# Defect formation energy and maximum shift of a host atom of hydrogen interstitials in crystals that contain tellurium

For this table I ran the unnamed code with PBEsol on 12 hydrogen interstitials in crystals that contain tellurium and took their defect formation energy and maximum shift of a host atom from the output.

| crystal | crystal structure | defect | defect formation energy (eV) | max. shift of a host atom (Å) |
|---|---|---|---|---|
| Y8SbAs3Te4 | R-3m | H interstitial, cell of 33 atoms | 0.00 | 0.14 |
| InTlTe5 | I-4 | H interstitial, cell of 29 atoms | 0.66 | 0.21 |
| Sb4Te5Se | Cm | H interstitial, cell of 31 atoms | 0.84 | 0.25 |
| MgZnCd2Te3Se | P1 | H interstitial, cell of 33 atoms | 1.79 | 0.31 |
| NiTe | NiAs type | H interstitial, cell of 33 atoms | 0.89 | 0.35 |
| Sn2TeS3 | R-3m | H interstitial, cell of 25 atoms | 0.11 | 0.37 |
| AuPd2Te6 | P-31m | H interstitial, cell of 28 atoms | 0.84 | 0.40 |
| LiInTe2 | I-42d | H interstitial, cell of 33 atoms | 1.65 | 0.44 |
| MgZn5Te3Se3 | P3m1 | H interstitial, cell of 37 atoms | 0.96 | 0.53 |
| Zn5Te3S2 | R3m | H interstitial, cell of 31 atoms | 1.44 | 0.54 |
| Zn2Cd3Te3S2 | R3m | H interstitial, cell of 31 atoms | 1.11 | 0.80 |
| ZnTe | zinc blende | H interstitial, cell of 33 atoms | 2.05 | 1.00 |

Where the defect formation energy is higher, the maximum shift of a host atom is mostly larger as well. The H interstitial in MgZnCd2Te3Se and the H interstitial in MgZn5Te3Se3 don't fit the trend. Although the H interstitial in MgZnCd2Te3Se has the higher defect formation energy (1.79 eV versus 0.96 eV), its maximum shift of a host atom is smaller: 0.31 Å against 0.53 Å. The H interstitial in ZnTe comes out on top in defect formation energy at 2.05 eV, while the H interstitial in Y8SbAs3Te4 sits at the bottom with 0.00 eV. Among the 5 crystals that contain zinc, the mean defect formation energy is 1.47 eV, compared with 0.71 eV for the remaining ones. These are neutral defects, with energies referred to the pure elements for the atoms added or removed.